Formation energy and density of states near the Fermi level in a set of crystals of space group P-6m2

The table below lists formation energy and density of states near the Fermi level for 10 crystals of space group P-6m2, all calculated with PBE in VASP.

```
crystal     formation energy (eV/atom)  DOS within 0.2 eV of the Fermi level (states/eV per atom)
NbCo6W                           -0.12                                                       1.03
Ni6WMo                           -0.04                                                       0.92
Mn3Al3Co2                        -0.21                                                       0.72
NiPdRu2Si2                       -0.31                                                       0.71
W2CO                             -0.29                                                       0.51
InAgAu3Bi                         0.04                                                       0.36
InAg4Ge                           0.08                                                       0.34
AlCu4Si                          -0.03                                                       0.28
AgAu4Sn                          -0.04                                                       0.23
BaNa2SnO4                        -1.70                                                       0.10
```

Density of states near the Fermi level and formation energy show no clear relation here. Of all entries, InAg4Ge shows the highest formation energy, 0.08 eV/atom, and BaNa2SnO4 the lowest, -1.70 eV/atom.